Calculated minimum direct gaps of crystals that contain molybdenum

Listed below are the minimum direct gaps of 15 crystals that contain molybdenum, as obtained from calculations at the PBE level with CP2K 2026.2. Structural relaxation was carried out beforehand with a different method, rev-vdW-DF2. The mean atomic mass requires no calculation of the kind reported here, since it is fixed by the chemical formula.

| crystal | structure | minimum direct gap (eV) | mean atomic mass (u) |
|---|---|---|---|
| CdMoTeO6 | P-42_1m | 3.2 | 47.99 |
| CrMoO6 | P2_1/m | 1.6 | 30.49 |
| W3MoS8 | Imm2 | 1.5 | 75.33 |
| WMo3S8 | P-6m2 | 1.5 | 60.68 |
| WMoS4 | P-3m1 | 1.5 | 68.01 |
| WMo3O8 | P-6m2 | 1.3 | 49.97 |
| WMoSe4 | P-6m2 | 1.3 | 99.28 |
| Mo2SeS3 | P3m1 | 1.3 | 61.18 |
| WMo3Te2Se6 | P3m1 | 1.0 | 100.06 |
| W3MoTe8 | P-6m2 | 0.9 | 139.02 |
| Mo2Te3Se | Imm2 | 0.9 | 108.95 |
| Mo2Te3Se | P3m1 | 0.8 | 108.95 |
| WMoTeSe3 | P3m1 | 0.6 | 107.38 |
| Mo2Te3S | P3m1 | 0.4 | 101.13 |
| WMoTe3S | P3m1 | 0.4 | 115.77 |

The 3 crystals that contain oxygen have a mean minimum direct gap of 2.0 eV, compared with 1.0 eV for the remaining ones. An inverse relation between mean atomic mass and minimum direct gap is apparent. Crystals whose mean atomic mass is higher generally have a smaller minimum direct gap, though not in every case. One departure from the trend concerns W3MoTe8 and Mo2Te3S. With 139.02 u against 101.13 u, W3MoTe8 has the higher mean atomic mass, but its minimum direct gap (0.9 eV) is larger than that of Mo2Te3S (0.4 eV).